Below are 8 crystals of space group P3m1 that contain sulfur. Their lattice parameter a and band gap come from calculations with LAK in VASP.

```
crystal	a (Å)	band gap (eV)
KLiSO	4.389	0.8
Hg2SeS	4.366	0.0
Cd2SeS	4.318	1.4
ZnCd3Se2S2	4.214	1.4
ZnPb3Se2S2	4.085	1.4
Mg3ZnSe2S2	4.075	3.0
Zn3CdSe2S2	4.049	2.1
Zn2SeS	3.953	2.3
```

The largest lattice parameter a belongs to KLiSO, with 4.389 Å. The smallest lattice parameter a belongs to Zn2SeS, with 3.953 Å. In most cases, a larger band gap goes with a smaller lattice parameter a. There may be exceptions. An exception is KLiSO. Its band gap is larger than that of Hg2SeS, at 0.8 eV against 0.0 eV. Its lattice parameter a is larger, though, at 4.389 Å against 4.366 Å.

These calculations do not show whether all of these crystals can be made. Some of them exist only on paper.